This table holds calculated elastic constant C44 and minimum optical phonon frequency of 11 crystals of three elements. Method: PBEsol, program: unnamed code.

```
crystal,structure,C44 (GPa),min. optical phonon at Γ (cm⁻¹)
TiAl5Co,P4/mmm,75,194.2
Al2NiRu,P4/mmm,116,167.0
ZnNi2Ge,Heusler,84,147.8
Zr2SiN3,P-3m1,160,146.4
MgZn2Cu,P4/mmm,69,129.3
GaInF6,R-3,49,119.8
Nb3AlCu2,P4/mmm,116,96.3
SrZrO2,R3m,30,90.4
LaScP,I4/mmm,23,86.1
Al5InP6,P31m,34,82.0
Sc2Zr2O7,Fd-3m,64,-140.9
```

TiAl5Co has the highest minimum optical phonon frequency in the table, 194.2 cm⁻¹, and Sc2Zr2O7 the lowest, -140.9 cm⁻¹. Where the minimum optical phonon frequency is higher, the elastic constant C44 is usually higher too.

Compare TiAl5Co and Zr2SiN3: the minimum optical phonon frequency is higher for TiAl5Co (194.2 cm⁻¹, against 146.4 cm⁻¹), but the elastic constant C44 is lower (75 GPa, against 160 GPa). The minimum optical phonon frequency barely separates ZnNi2Ge from Zr2SiN3 (147.8 cm⁻¹, 146.4 cm⁻¹). The elastic constant C44 does: 84 GPa for ZnNi2Ge, 160 GPa for Zr2SiN3.

A negative frequency in the table marks an imaginary mode. Such a mode means the structure is unstable as given.